Mean nearest-neighbour distance, minimum optical phonon frequency and minimum direct gap of crystals of space group I-42d

This page lists the mean nearest-neighbour distance, minimum optical phonon frequency and minimum direct gap of 10 crystals of space group I-42d. I calculated all values with PBE in Quantum ESPRESSO.

\begin{tabular}{lrrr}
\hline
crystal & mean nearest-neighbour distance (Å) & min. optical phonon at Γ (cm⁻¹) & minimum direct gap (eV) \\
\hline
ZnSiAs2 & 2.4156 & 74.09 & 0.875 \\
LiAgF2 & 2.0038 & 25.39 & 1.367 \\
MgSiP2 & 2.3384 & 121.84 & 1.377 \\
SnS2 & 2.4353 & 63.11 & 1.876 \\
MgZnO2 & 1.9909 & 147.71 & 1.973 \\
GeS2 & 2.2513 & 88.19 & 2.543 \\
SiS2 & 2.1542 & 111.41 & 3.297 \\
MgSiN2 & 1.8503 & 288.45 & 3.709 \\
LiPN2 & 1.7650 & 308.65 & 4.649 \\
SiO2 & 1.6268 & 128.98 & 5.754 \\
\hline
\end{tabular}

Of all entries, SnS2 has the largest mean nearest-neighbour distance, at 2.4353 Å, and SiO2 has the smallest, at 1.6268 Å. Where the minimum direct gap is larger, the mean nearest-neighbour distance is usually smaller. One exception is SnS2: its minimum direct gap is larger than that of LiAgF2 (1.876 eV against 1.367 eV), yet its mean nearest-neighbour distance is larger (2.4353 Å against 2.0038 Å). I also found SiS2 and MgZnO2 going against it. With 3.297 eV against 1.973 eV, SiS2 has a larger minimum direct gap than MgZnO2, while its mean nearest-neighbour distance of 2.1542 Å is larger than that of MgZnO2, which is 1.9909 Å.